## A table of crystals that contain oxygen with their volume per atom, band gap, minimum optical phonon frequency and isotopically pure lattice thermal conductivity at 300 K

Let us work through a set of 10 crystals that contain oxygen. Their volume per atom, band gap, minimum optical phonon frequency and isotopically pure lattice thermal conductivity at 300 K were calculated with the unnamed code at the PBEsol level and are listed below.

```
crystal            volume per atom (Å³)  band gap (eV)  min. optical phonon at Γ (cm⁻¹)  lattice thermal conductivity at 300 K, single isotopes (W/(m K))
NaAlO2 (P4_12_12)                 12.56            3.6                               59                                                               4.7
LiNbO3 (R3c)                      10.52            3.5                              148                                                               4.0
Ta2O5 (Pbam)                      17.41            3.0                               50                                                               3.3
HgO (P3_221)                      16.48            1.4                               36                                                               1.1
LiAlO2 (P4_12_12)                 10.46            4.6                              120                                                              16.8
CO2 (P4_12_12)                     7.53            6.6                              158                                                              44.8
LiIO3 (P6_3)                      12.90            3.4                              108                                                               2.3
HfO2 (Pca2_1)                     11.02            4.3                              120                                                              11.5
NaIO3 (P6_3)                      16.31            3.8                               84                                                               1.5
Al2O3 (C2/m)                       9.42            4.5                              186                                                              34.6
```

- Here the two properties run against each other: where the minimum optical phonon frequency is higher, the volume per atom is usually smaller.
- Compare LiNbO3 and LiAlO2. LiNbO3 has the higher minimum optical phonon frequency, 148 cm⁻¹ against 120 cm⁻¹. But its volume per atom, 10.52 Å³, is larger than the 10.46 Å³ of LiAlO2.
- Reading down the minimum optical phonon frequency column, Al2O3 has the highest value at 186 cm⁻¹, and HgO has the lowest at 36 cm⁻¹.